In the following table, 16 crystals that contain antimony are compared by their mean nearest-neighbour distance and density. These values come from calculations with r2SCAN+rVV10 in VASP. The mean atomic mass in the table is not a result of the calculations. It follows directly from the formula of each crystal.

| crystal | structure | mean atomic mass (u) | mean nearest-neighbour distance (Å) | density (g/cm³) |
|---|---|---|---|---|
| Ga2BSbN2 | P3m1 | 50 | 1.933 | 6.0 |
| AlB3Sb2N2 | P3m1 | 41 | 1.981 | 4.7 |
| Na2NbSbO6 | R-3 | 36 | 2.044 | 5.1 |
| Al4Ga2Sb3N3 | P3m1 | 55 | 2.210 | 5.2 |
| GaBSb2 | Aem2 | 81 | 2.368 | 6.3 |
| GaBSb2 | P-6m2 | 81 | 2.372 | 4.8 |
| Ga2InSbP2 | P3m1 | 73 | 2.466 | 4.9 |
| Ga4Bi2SbP | I-42m | 106 | 2.509 | 6.4 |
| RuSb2 | Pnnm | 115 | 2.635 | 8.9 |
| In2SbP | P4mm | 96 | 2.772 | 6.2 |
| Y2Pt2BiSb | R3m | 150 | 2.836 | 10.3 |
| Ag3Sb | Pmm2 | 111 | 2.909 | 9.5 |
| Ge2BiSbTe5 | R3m | 124 | 2.942 | 6.6 |
| Ge2BiSbTe5 | P3m1 | 124 | 2.997 | 6.7 |
| InSb | P4/mmm | 118 | 3.035 | 6.9 |
| LaSb | rock salt | 130 | 3.268 | 6.2 |

LaSb has the largest mean nearest-neighbour distance in the table (3.268 Å), while the smallest mean nearest-neighbour distance belongs to Ga2BSbN2 (1.933 Å). When the crystals are compared, those with a higher mean atomic mass usually also show a larger mean nearest-neighbour distance, though there may be exceptions. Y2Pt2BiSb departs from this tendency: its mean atomic mass is higher than that of InSb (150 u against 118 u), yet its mean nearest-neighbour distance is smaller (2.836 Å against 3.035 Å). The same kind of deviation appears for Ga2BSbN2 and Na2NbSbO6. The mean atomic mass of Ga2BSbN2 is higher (50 u against 36 u), while its mean nearest-neighbour distance, 1.933 Å, is smaller than the value of 2.044 Å for Na2NbSbO6.